### Calculated maximum gap near the Fermi level and maximum atomic spin moment for point defects in crystals that contain sulfur

For 7 point defects in crystals that contain sulfur, the maximum gap near the Fermi level and maximum atomic spin moment given here were computed at the r2SCANh level using VASP 6.6.1. The crystal structures used here had previously been relaxed with PBEsol.

```
crystal	crystal structure	defect	max. gap near the Fermi level (eV)	max. spin moment of an atom (μB)
Mn2SiS4	Pnma	Sb-doped, cell of 28 atoms	0.7	4.501
BaPbS2	R-3m	As-doped, cell of 28 atoms	1.6	0.251
MnSO4	Cmcm	12.5% N	1.6	4.271
Be3CdSe3S	R3m	Sb-doped, cell of 32 atoms	1.7	0.271
CdS	wurtzite	Cd vacancy, cell of 35 atoms	1.8	0.206
MgCdS2	P3m1	Ag-doped, cell of 36 atoms	2.3	0.192
MgCdSeS	R3m	H interstitial, cell of 29 atoms	2.3	0.095
```

A mean maximum gap near the Fermi level of 2.0 eV is found for the 4 crystals that contain cadmium, against 1.3 eV for all other entries. In general, the maximum atomic spin moment falls as the maximum gap near the Fermi level rises, though not in every case. A case that does not fit is the comparison of Sb-doped Be3CdSe3S (maximum gap near the Fermi level 1.7 eV, maximum atomic spin moment 0.271 μB) with As-doped BaPbS2 (maximum gap near the Fermi level 1.6 eV, maximum atomic spin moment 0.251 μB), where the larger maximum gap near the Fermi level is accompanied by a larger maximum atomic spin moment.